### Table of computed maximum gap near the Fermi level and substitution energy for antimony-doped crystals

Calculations with PBEsol in Quantum ESPRESSO 7.5 provided the maximum gap near the Fermi level and substitution energy of the 16 antimony-doped crystals collected in the following table.

```json
[
  {"crystal": "Cd2TeSe", "crystal structure": "P3m1", "defect": "Sb-doped, cell of 36 atoms", "max. gap near the Fermi level (eV)": 0.21, "substitution energy (eV)": 1.9},
  {"crystal": "Pb7Te2S5", "crystal structure": "C2/m", "defect": "Sb-doped, cell of 28 atoms", "max. gap near the Fermi level (eV)": 0.26, "substitution energy (eV)": 1.1},
  {"crystal": "TiSeS", "crystal structure": "–", "defect": "Sb-doped, sheet, cell of 36 atoms", "max. gap near the Fermi level (eV)": 0.30, "substitution energy (eV)": 2.5},
  {"crystal": "GeSn3O8", "crystal structure": "Immm", "defect": "Sb-doped, cell of 24 atoms", "max. gap near the Fermi level (eV)": 0.33, "substitution energy (eV)": 1.5},
  {"crystal": "SiGe", "crystal structure": "Imm2", "defect": "Sb-doped, +1.2% biaxial strain in the (110) plane, cell of 32 atoms", "max. gap near the Fermi level (eV)": 0.34, "substitution energy (eV)": 1.0},
  {"crystal": "Zn2BeHgTe4", "crystal structure": "Pmm2", "defect": "Sb-doped, cell of 32 atoms", "max. gap near the Fermi level (eV)": 0.66, "substitution energy (eV)": 0.9},
  {"crystal": "Zn3CdSe4", "crystal structure": "P-43m", "defect": "Sb-doped, cell of 32 atoms", "max. gap near the Fermi level (eV)": 0.77, "substitution energy (eV)": 3.1},
  {"crystal": "RbKSe3", "crystal structure": "P1", "defect": "Sb-doped, cell of 30 atoms", "max. gap near the Fermi level (eV)": 0.77, "substitution energy (eV)": 1.3},
  {"crystal": "SnC", "crystal structure": "wurtzite", "defect": "Sb-doped, cell of 36 atoms", "max. gap near the Fermi level (eV)": 0.93, "substitution energy (eV)": 1.8},
  {"crystal": "Ti2CdSnO6", "crystal structure": "R3", "defect": "Sb-doped, cell of 40 atoms", "max. gap near the Fermi level (eV)": 1.27, "substitution energy (eV)": 1.5},
  {"crystal": "Mg2SiSnN4", "crystal structure": "I-4", "defect": "Sb-doped, +3% biaxial strain in the (001) plane, cell of 32 atoms", "max. gap near the Fermi level (eV)": 1.53, "substitution energy (eV)": 5.1},
  {"crystal": "W2MoSe2S4", "crystal structure": "–", "defect": "Sb-doped, sheet, cell of 27 atoms", "max. gap near the Fermi level (eV)": 1.53, "substitution energy (eV)": 2.2},
  {"crystal": "Ge2SiN4", "crystal structure": "R3m", "defect": "Sb-doped, cell of 28 atoms", "max. gap near the Fermi level (eV)": 1.72, "substitution energy (eV)": 3.4},
  {"crystal": "BaTiB2O6", "crystal structure": "R-3", "defect": "Sb-doped, cell of 40 atoms", "max. gap near the Fermi level (eV)": 1.92, "substitution energy (eV)": 6.6},
  {"crystal": "Mg2SiGeN4", "crystal structure": "P2_1", "defect": "Sb-doped, cell of 32 atoms", "max. gap near the Fermi level (eV)": 2.43, "substitution energy (eV)": 6.1},
  {"crystal": "KZn2BBr2O3", "crystal structure": "R32", "defect": "Sb-doped, cell of 63 atoms", "max. gap near the Fermi level (eV)": 2.50, "substitution energy (eV)": 3.4}
]
```

The maximum gap near the Fermi level ranges from 0.21 eV for Sb-doped Cd2TeSe to 2.50 eV for Sb-doped KZn2BBr2O3. As a rule, though with some deviations, the crystals whose substitution energy is higher are also those whose maximum gap near the Fermi level is larger. One deviation concerns Sb-doped Cd2TeSe and Sb-doped Zn2BeHgTe4. The substitution energy is higher for Sb-doped Cd2TeSe, at 1.9 eV against 0.9 eV, but the maximum gap near the Fermi level of Sb-doped Cd2TeSe, 0.21 eV, is smaller than that of Sb-doped Zn2BeHgTe4, 0.66 eV.

Only neutral defects are considered, and the energies assume that atoms are exchanged with the pure elements.